# Distance to the site's neighbours, maximum atomic spin moment and change in volume per atom of point defects in crystals that contain nickel

The distance to the site's neighbours, maximum atomic spin moment and change in volume per atom below are computed values. We got them with PBEsol in VASP, for 12 point defects in crystals that contain nickel.

```
crystal	crystal structure	defect	mean distance to neighbours (Å)	max. spin moment of an atom (μB)	change in volume (%)
FeNi	P4/mmm	12.5% Cu	2.4937	2.540	0.683
FeNi3	Cmmm	16.7% Cu	2.4741	2.671	1.060
Al2CoNi	P2/m	Pd-doped, cell of 32 atoms	2.6396	0.623	1.300
Fe3NiO4	Pmmm	8.33% Ga, +1% biaxial strain in the (001) plane	2.0017	3.641	-0.012
NiO	R-3m	Rh-doped, cell of 28 atoms	2.0884	1.272	1.669
Fe3Ni2	P4/mmm	8.33% Co	2.4644	2.670	0.090
DyNiSb	half-Heusler	25% Hf	2.5576	4.636	-2.647
Al3CoNi2	P-3m1	Zn-doped, cell of 36 atoms	2.5667	0.106	1.382
Ni2Pd	Immm	5.56% Pt	2.6042	0.772	1.687
ZrNi5	F-43m	Au-doped, cell of 24 atoms	2.8137	0.019	1.591
NiAs2O4	P4_2/mbc	Zn-doped, cell of 28 atoms	1.8513	1.503	0.745
MnNi2Sn	Heusler	25% Sb	2.5615	3.483	0.041
```

The maximum atomic spin moment runs from 0.019 μB for Au-doped ZrNi5 up to 4.636 μB for DyNiSb with 25% Hf. Put the maximum atomic spin moment next to the change in volume per atom. Mostly, when one goes up, the other goes down. The trend isn't perfect. Compare FeNi3 with 16.7% Cu with FeNi with 12.5% Cu. Maximum atomic spin moment: 2.671 μB and 2.540 μB. Change in volume per atom: 1.060 % and 0.683 %. So FeNi3 with 16.7% Cu has the larger maximum atomic spin moment, but its change in volume per atom is larger. Split the table. The 4 crystals that contain iron have a mean maximum atomic spin moment of 2.881 μB. The others have 1.552 μB.